# Calculated density and mean nearest-neighbour distance of crystals that contain calcium

For 19 crystals that contain calcium, we collect here the density and mean nearest-neighbour distance as calculated with PET-MAD-S 1.6 using UPET 0.3.1. Unlike the other columns, the mean atomic mass comes from the formula alone rather than from the calculations.

| crystal | density (g/cm³) | mean nearest-neighbour distance (Å) | mean atomic mass (u) |
|---|---|---|---|
| CaLi2SiO4 (I-42m) | 2.975 | 1.8097 | 18 |
| CaF2 (rutile) | 2.715 | 2.2521 | 26 |
| Cs2Ca2SbAs (P4mm) | 3.741 | 3.3156 | 90 |
| CaSi2 (CdI2 type) | 2.500 | 2.6034 | 32 |
| SrCaO2 (P4/nmm) | 4.242 | 2.4011 | 40 |
| CaSbBr (Fmmm) | 4.603 | 2.9359 | 81 |
| Ca3MgF8 (Cmmm) | 3.262 | 2.2367 | 25 |
| BaCaTi2O6 (Amm2) | 5.012 | 2.0236 | 37 |
| CaAlAs (P3m1) | 3.228 | 2.6953 | 47 |
| CaAuPdSi2 (I-4m2) | 7.363 | 2.5815 | 80 |
| CaMgNF (I-4m2) | 3.028 | 2.2475 | 24 |
| CaCo2Ge2 (I4/mmm) | 6.286 | 2.4683 | 61 |
| Ca3CdF8 (Pm-3m) | 3.978 | 2.3484 | 32 |
| CaSbI (Fmmm) | 4.839 | 3.0547 | 96 |
| CaMgS2 (Fd-3m) | 2.633 | 2.6895 | 32 |
| CaZnCu4 (Cmmm) | 6.583 | 2.5627 | 60 |
| Ca2ZrHfTe6 (P2_1/c) | 5.948 | 2.9344 | 112 |
| Sr2CaMgF8 (I4/mmm) | 3.902 | 2.2937 | 33 |
| SrCaWMoO8 (I-4) | 5.365 | 1.9031 | 45 |

The largest mean nearest-neighbour distance in the table belongs to Cs2Ca2SbAs (3.3156 Å), and the smallest to CaLi2SiO4 (1.8097 Å). There is a general trend for the mean nearest-neighbour distance to be larger where the mean atomic mass is higher.

Still, there are departures from the trend, such as SrCaWMoO8 and CaSi2. Here SrCaWMoO8 has the higher mean atomic mass, at 45 u against 32 u, while its mean nearest-neighbour distance is smaller, at 1.9031 Å against 2.6034 Å. SrCaO2 and CaMgS2 also go against the tendency. With 40 u, SrCaO2 has the higher mean atomic mass of the two (CaMgS2: 32 u), but its mean nearest-neighbour distance of 2.4011 Å is smaller than the 2.6895 Å found for CaMgS2.